## Films that contain aluminium: density of states near the Fermi level and work function

For 10 films that contain aluminium we calculated the density of states near the Fermi level and work function with AM05, using SIESTA. The results are collected in the table below. The geometries were taken from earlier relaxations performed with PBEsol.

| crystal | crystal structure | film | DOS within 0.2 eV of the Fermi level (states/eV per atom) | work function (eV) |
|---|---|---|---|---|
| Al2CuPt(001) | P2_1 | 4.8 Å | 0.347 | 4.46 |
| Al2Cu(110) | Pmmm | 6.5 Å | 0.412 | 4.14 |
| MgAl4(001) | C2/m | 6.2 Å | 0.454 | 4.04 |
| Zr2AlN(10-10) | P6_3/mmc | 14.0 Å | 0.582 | 3.18 |
| AlNi(110) | CsCl type | 4.0 Å | 0.747 | 4.57 |
| AlIn2Fe4(001) | – | 10 Å, In at the surface | 0.753 | 3.69 |
| Al3Fe4(001) | – | 10 Å, Al at the surface | 0.760 | 3.44 |
| HfAlPd(110) | half-Heusler | 10.9 Å | 1.147 | 3.58 |
| AlCoRh2(100) | – | 8 Å, Al at the surface | 1.151 | 4.71 |
| TiAl(110) | Pmmm | 4.7 Å | 1.284 | 3.74 |

At 1.284 states/eV per atom, the density of states near the Fermi level of TiAl(110) is the highest in the set. The lowest value, 0.347 states/eV per atom, belongs to Al2CuPt(001). The data show no consistent trend linking the work function to the density of states near the Fermi level. The density of states near the Fermi level of AlNi(110) (0.747 states/eV per atom) is close to that of Al3Fe4(001) (0.760 states/eV per atom), whereas their work functions differ appreciably (4.57 eV and 3.44 eV).